Each of the 15 crystals that contain sulfur in this table comes with its density, formation energy and volume per atom, as calculated with SevenNet-0+D3(BJ) in SevenNet 0.13.0.

| crystal | structure | density (g/cm³) | formation energy (eV/atom) | volume per atom (Å³) |
|---|---|---|---|---|
| CdHg5SeS5 | Pm | 7.08 | −0.27 | 26.5 |
| Bi4Sb4Te5SeS6 | Pm | 6.73 | −0.28 | 27.5 |
| InBi2SbTe4S2 | Pm | 6.95 | −0.34 | 29.4 |
| Cu2BiSbS4 | P2_1/m | 5.92 | −0.35 | 20.5 |
| InAgS2 | Ama2 | 4.88 | −0.44 | 24.4 |
| PtS2 | CdI2 type | 8.23 | −0.46 | 17.4 |
| In3Se2S | Cm | 5.19 | −0.53 | 28.5 |
| Ga4TeSeS2 | P3m1 | 4.71 | −0.54 | 24.2 |
| Al4TeSe2S | P3m1 | 3.52 | −0.60 | 25.1 |
| GaInS2 | P6_3mc | 4.31 | −0.64 | 24.0 |
| WMoSe2S2 | P3m1 | 7.41 | −0.85 | 18.8 |
| KLiS2 | P3m1 | 1.94 | −0.97 | 23.5 |
| BaSeS | Cc | 4.45 | −1.51 | 30.9 |
| NaLaS2 | I4_1/amd | 3.84 | −1.98 | 24.4 |
| ZrTi3SO7 | Cm | 3.95 | −2.83 | 13.3 |

There is a clear tendency here for a higher density to come with a higher formation energy. WMoSe2S2 and InAgS2 go against this trend. WMoSe2S2 has the higher density (7.41 g/cm³ against 4.88 g/cm³), yet its formation energy is lower, at −0.85 eV/atom against −0.44 eV/atom. Among the 3 crystals that contain bismuth, the mean formation energy is −0.32 eV/atom. The remaining crystals average −0.97 eV/atom. Keep in mind that some of these crystals exist only on paper, and calculations like these cannot show whether all of them can be made.